Scope: 11 crystals that contain ruthenium. Quantities: formation energy and volume per atom. All were calculated with PBE in the unnamed plane-wave code.

| crystal | formation energy (eV/atom) | volume per atom (Å³) |
|---|---|---|
| Lu3Ru2 (P6_3/m) | -0.288 | 22.4 |
| CdRuBiP (R3m) | 0.039 | 22.1 |
| Pd2PtRuSi8 (Pmm2) | -0.319 | 15.9 |
| RuS2 (Pnnm) | -0.542 | 15.6 |
| Co2PtRuSi8 (Pmm2) | -0.412 | 14.2 |
| CoNi2RuSi8 (R-3m) | -0.386 | 13.6 |
| NiRu11 (P-6m2) | 0.016 | 13.6 |
| Cu5Ru2 (R-3m) | 0.176 | 12.7 |
| BaSrTiRuO6 (F-43m) | -2.456 | 12.7 |
| Ni3RuSi4 (Pm) | -0.541 | 12.6 |
| RuWN (I-4m2) | 0.156 | 12.0 |

The formation energy of Cu5Ru2 is the highest in the set (0.176 eV/atom). The formation energy of BaSrTiRuO6 is the lowest (-2.456 eV/atom). There is no clear trend between the volume per atom and the formation energy here. BaSrTiRuO6 and Ni3RuSi4 have nearly the same volume per atom (12.7 Å³ and 12.6 Å³). Their formation energy differs clearly: -2.456 eV/atom against -0.541 eV/atom.